Here, 6 crystals of three elements are listed with their longitudinal speed of sound and mean nearest-neighbour distance. Each value was computed with r2SCAN in VASP 6.6.1.

```
crystal,structure,longitudinal speed of sound (km/s),mean nearest-neighbour distance (Å)
GaAlN2,Cm,8.78,1.9019
GaAlN2,P3m1,8.79,1.9053
SrHfO3,cubic perovskite,6.58,2.2227
BaNbO3,cubic perovskite,6.86,2.2393
AlIn2Sb3,P3m1,3.97,2.7521
CdSnSb2,I-42d,3.52,2.8302
```

In most cases, a larger mean nearest-neighbour distance goes with a lower longitudinal speed of sound. One exception can be seen when GaAlN2 (P3m1) is compared with GaAlN2 (Cm). GaAlN2 (P3m1) has the larger mean nearest-neighbour distance, 1.9053 Å against 1.9019 Å. But its longitudinal speed of sound is higher, 8.79 km/s against 8.78 km/s. The table spans values of the mean nearest-neighbour distance from 1.9019 Å to 2.8302 Å. The top value is found for CdSnSb2. The bottom value is found for GaAlN2 (Cm).